For 14 films that contain platinum, we compute the surface energy, net spin moment per atom and work function with PBEsol, using SIESTA, and collect the results in the table below.

```
crystal          crystal structure    film  surface energy (J/m²)  net moment per atom (μB)  work function (eV)
MnFeNiPt(11-20)                R3m   8.0 Å                    2.6                     1.811               4.090
MnPtAs(110)           half-Heusler   4.2 Å                    1.4                     1.407               4.349
FeCoPt(100)                   Imm2   6.6 Å                    2.7                     1.692               4.351
Ni2Pt(010)                  P2_1/m   4.0 Å                    2.9                     0.687               4.527
Fe2Co2NiPt(010)               Amm2   7.3 Å                    2.9                     1.682               4.579
FeNiPt(11-20)                 P3m1   4.0 Å                    2.6                     1.362               4.599
CoPt2Rh(010)                  C2/m   6.7 Å                    2.7                     0.809               4.613
CoNiPt(11-20)                 P3m1   5.2 Å                    2.6                     0.987               4.681
Al4CoPtRu2(110)             P4/mmm   4.2 Å                    2.5                     0.170               4.736
FePt(110)                   P4/mmm   7.6 Å                    2.8                     1.705               4.763
FeNi2Pt(110)                  Pmmm   8.4 Å                    2.4                     1.156               5.014
Fe2NiPt(110)                  Pmmm   6.4 Å                    2.5                     1.713               5.031
MnPt3(111)              Cu3Au type  11.2 Å                    2.2                     1.116               5.194
CoPt(001)                     P2/m  19.4 Å                    2.4                     1.100               5.261
```

The net spin moment per atom ranges from 0.170 μB for Al4CoPtRu2(110) up to 1.811 μB for MnFeNiPt(11-20). Sorting the crystals by net spin moment per atom does not bring the work function into any clear order. Taking the 7 crystals that contain iron as one group, we obtain a mean net spin moment per atom of 1.589 μB. The other crystals give 0.897 μB.